### Results for crystals of space group R3m that contain bromine: minimum direct gap and formation energy

We calculated the minimum direct gap and formation energy of 11 crystals of space group R3m that contain bromine with r2SCAN, using VASP. The results are collected in the table.

| crystal | minimum direct gap (eV) | formation energy (eV/atom) |
|---|---|---|
| NaAsBrN | 1.7 | -0.2401 |
| Cs2SnI3Br3 | 0.9 | -1.3927 |
| CsAlBr2Cl2 | 2.4 | -1.4121 |
| RbScPBr | 2.5 | -1.4850 |
| Y2MgP2Br2 | 1.7 | -1.5343 |
| Cs2TiI3Br3 | 1.2 | -1.6806 |
| Cs2ZrI3Br3 | 2.4 | -1.8364 |
| NaYBr2Cl2 | 4.3 | -2.1959 |
| KYBr2Cl2 | 4.6 | -2.2978 |
| RbYBr2Cl2 | 4.6 | -2.3032 |
| CsYBr2Cl2 | 4.6 | -2.3075 |

There was a general trend in the table for the minimum direct gap to be smaller when the formation energy was higher. An exception to this was found in CsAlBr2Cl2 compared with Cs2TiI3Br3: -1.4121 eV/atom against -1.6806 eV/atom for the formation energy, which is higher for CsAlBr2Cl2, but 2.4 eV against 1.2 eV for the minimum direct gap, which is larger for CsAlBr2Cl2.